## Crystals of space group I-42m that contain selenium: minimum direct gap, lattice parameter c and mean nearest-neighbour distance

The table lists the minimum direct gap, lattice parameter c and mean nearest-neighbour distance of 7 crystals of space group I-42m that contain selenium, which we calculate with PBE in CP2K 2026.2.

```
crystal     minimum direct gap (eV)    c (Å)  mean nearest-neighbour distance (Å)
ZrZnCu2Se4                    0.724  11.3953                                 2.48
HfZnCu2Se4                    0.911  11.4051                                 2.47
Rb3VSe4                       1.306  13.4178                                 2.73
Zr3HfSe8                      0.714  13.5657                                 2.66
Rb3TaSe4                      2.310  13.6815                                 2.80
TiZnCu2Se4                    0.522  11.2653                                 2.45
Rb3NbSe4                      1.992  13.7101                                 2.81
```

The lattice parameter c ranges from 11.2653 Å for TiZnCu2Se4 to 13.7101 Å for Rb3NbSe4. A larger mean nearest-neighbour distance largely goes together with a larger lattice parameter c, though not for every pair of crystals. ZrZnCu2Se4 departs from this trend: its mean nearest-neighbour distance is larger than that of HfZnCu2Se4 (2.48 Å against 2.47 Å), yet its lattice parameter c is smaller (11.3953 Å against 11.4051 Å).